## Computed mean nearest-neighbour distance and density of crystals that contain iodine

I ran rev-vdW-DF2 calculations in CP2K for 14 crystals that contain iodine, and the table gives their mean nearest-neighbour distance and density. Unlike the other columns, the mean atomic mass follows from the formula alone and needs no calculation.

```
crystal      structure  mean nearest-neighbour distance (Å)  density (g/cm³)  mean atomic mass (u)
SrPbPI            Pmm2                               2.9068              4.2                 113.2
BaPbPI            Pmm2                               3.0000              4.3                 125.6
NbSbI4Cl4         Cmmm                               2.6002              4.4                  86.4
NbSbI4Cl4         Pmmm                               2.6530              4.5                  86.4
CsNaPdI2Br4      I-4m2                               2.8645              4.5                  92.9
YI3              P-31m                               3.0323              4.6                 117.4
SrIF            P4/nmm                               2.8204              4.8                  77.8
ScI2          fluorite                               3.1787              5.0                  99.6
SnPbI2Br2           Pm                               3.1362              5.2                 123.3
CdI2              R-3m                               3.0389              5.4                 122.1
BiI3             P-31m                               3.1296              5.6                 147.4
PbI2              P3m1                               3.2968              5.8                 153.7
LaTaP2I2          R-3m                               2.7622              6.7                 105.9
GaBiI            P-3m1                               3.0149              6.9                 135.2
```

At the top of the mean nearest-neighbour distance range is PbI2 with 3.2968 Å, and at the bottom is NbSbI4Cl4 (Cmmm) with 2.6002 Å. Where the mean atomic mass is higher, the mean nearest-neighbour distance is mostly larger too. BaPbPI does not follow this: its mean atomic mass is higher than that of ScI2 (125.6 u against 99.6 u), yet its mean nearest-neighbour distance is smaller (3.0000 Å against 3.1787 Å).